Exercise: comparing distance to the site's neighbours and density of states near the Fermi level across point defects in crystals that contain carbon

Using GFN1-xTB as implemented in tblite, the distance to the site's neighbours and density of states near the Fermi level were calculated for 6 point defects in crystals that contain carbon. The results are shown below.

| crystal | crystal structure | defect | mean distance to neighbours (Å) | DOS within 0.4 eV of the Fermi level (states/eV per atom) |
|---|---|---|---|---|
| Ge3C2 | Cm | 25% B | 1.880 | 0.1 |
| Si4PbC5 | P3m1 | 5% B | 2.022 | 0.1 |
| Si4GeSnC4 | R3m | 8.33% B | 2.036 | 0.1 |
| SiC | Pmm2 | H-doped, +2.4% biaxial strain in the (010) plane, cell of 32 atoms | 2.049 | 0.3 |
| TaSi3C4 | P3m1 | Nb-doped, cell of 32 atoms | 2.199 | 0.3 |
| Si3Ge2C | Imm2 | 16.7% Ga, +1.6% biaxial strain in the (001) plane | 2.357 | 0.2 |

The largest distance to the site's neighbours in the table is that of Si3Ge2C with 16.7% Ga, at 2.357 Å. At the other end stands Ge3C2 with 25% B, with 1.880 Å. Crystals with a higher density of states near the Fermi level mostly have a larger distance to the site's neighbours as well. Check H-doped SiC and Si3Ge2C with 16.7% Ga for yourself. H-doped SiC has the higher density of states near the Fermi level (0.3 states/eV per atom, against 0.2 states/eV per atom for Si3Ge2C with 16.7% Ga), yet its distance to the site's neighbours (2.049 Å) is smaller than that of Si3Ge2C with 16.7% Ga (2.357 Å).